### Gap between filled and empty levels and maximum shift of a host atom of point defects in crystals that contain indium

The table holds 8 point defects in crystals that contain indium. It lists their gap between filled and empty levels and maximum shift of a host atom. VASP was used to compute these with r2SCAN.

```
crystal,crystal structure,defect,gap between filled and empty levels (eV),max. shift of a host atom (Å)
Al2InB5N8,I-4m2,"Al-on-B antisite (4-fold site), cell of 32 atoms",3.7,0.189
AlIn2N3,P3m1,"Al-on-In antisite (site 1 of 2), cell of 24 atoms",0.9,0.248
AlIn2Sb3,I-4m2,"Al-on-In antisite, cell of 30 atoms",0.7,0.129
AlGa2InP4,Amm2,"P-on-In antisite, cell of 32 atoms",0.2,0.142
Ga2In3Sb2As3,R3m,"In-on-Sb antisite (next to 3 Ga and 1 In), cell of 30 atoms",0.0,0.051
Sc5InN6,P-3m1,"N vacancy (site 1 of 3), cell of 47 atoms",0.0,0.079
AlGaInSb2P,C222_1,"P vacancy, cell of 23 atoms",0.0,0.898
In5Sb2AsP2,Cm,"As interstitial, cell of 31 atoms",0.0,1.197
```

The maximum shift of a host atom and the gap between filled and empty levels seem unrelated in this set. The 3 crystals that contain nitrogen have a mean gap between filled and empty levels of 1.5 eV. The remaining crystals average 0.2 eV.